## Computed density and lattice parameter a for crystals of space group P3m1 that contain phosphorus

In this section I turn to 15 crystals of space group P3m1 that contain phosphorus. Their density and lattice parameter a, as listed below, come from calculations with PET-OMAD-S+D3(BJ) that I carried out in UPET. Note that only the mean atomic mass is not calculated here: it is determined by the formula.

```json
[
  {"crystal": "AlB2P3", "density (g/cm³)": 2.83, "mean atomic mass (u)": 24, "a (Å)": 3.34},
  {"crystal": "Al2AsP", "density (g/cm³)": 3.15, "mean atomic mass (u)": 40, "a (Å)": 3.90},
  {"crystal": "Al3AsPN", "density (g/cm³)": 3.25, "mean atomic mass (u)": 33, "a (Å)": 3.61},
  {"crystal": "Al2GaP2N", "density (g/cm³)": 3.30, "mean atomic mass (u)": 33, "a (Å)": 3.60},
  {"crystal": "ScGaP2", "density (g/cm³)": 3.33, "mean atomic mass (u)": 44, "a (Å)": 3.91},
  {"crystal": "Al3As2P", "density (g/cm³)": 3.38, "mean atomic mass (u)": 44, "a (Å)": 3.93},
  {"crystal": "MgCdPI", "density (g/cm³)": 4.25, "mean atomic mass (u)": 74, "a (Å)": 4.29},
  {"crystal": "AlGa3SbP3", "density (g/cm³)": 4.37, "mean atomic mass (u)": 56, "a (Å)": 3.90},
  {"crystal": "AlGaIn4P6", "density (g/cm³)": 4.46, "mean atomic mass (u)": 62, "a (Å)": 4.01},
  {"crystal": "Ga2InP3", "density (g/cm³)": 4.53, "mean atomic mass (u)": 58, "a (Å)": 3.91},
  {"crystal": "GaInP2", "density (g/cm³)": 4.63, "mean atomic mass (u)": 62, "a (Å)": 3.95},
  {"crystal": "Ga2AsP", "density (g/cm³)": 4.91, "mean atomic mass (u)": 61, "a (Å)": 3.87},
  {"crystal": "Ga2InAs2P", "density (g/cm³)": 5.26, "mean atomic mass (u)": 73, "a (Å)": 4.00},
  {"crystal": "In2AsP", "density (g/cm³)": 5.36, "mean atomic mass (u)": 84, "a (Å)": 4.18},
  {"crystal": "GaInSbP", "density (g/cm³)": 5.39, "mean atomic mass (u)": 84, "a (Å)": 4.17}
]
```

Looking down the table, I see that the crystals with a higher mean atomic mass mostly show a higher density too. A counterexample: MgCdPI (mean atomic mass 74 u, density 4.25 g/cm³) and Ga2AsP (mean atomic mass 61 u, density 4.91 g/cm³). The mean atomic mass of MgCdPI is higher, yet its density is lower.

Comparing MgCdPI with Ga2AsP, the heavier atoms of MgCdPI are outweighed by the larger space they fill. With a volume per atom of 28.78 Å³ against 20.73 Å³, MgCdPI ends up as the less dense crystal. Among the crystals that contain indium, of which there are 6, the density averages 4.94 g/cm³, while among the rest it averages 3.64 g/cm³. The density ranges from 2.83 g/cm³ for AlB2P3 to 5.39 g/cm³ for GaInSbP. Whether all of these crystals can be synthesised is not something these calculations reveal, and some of them exist only on paper.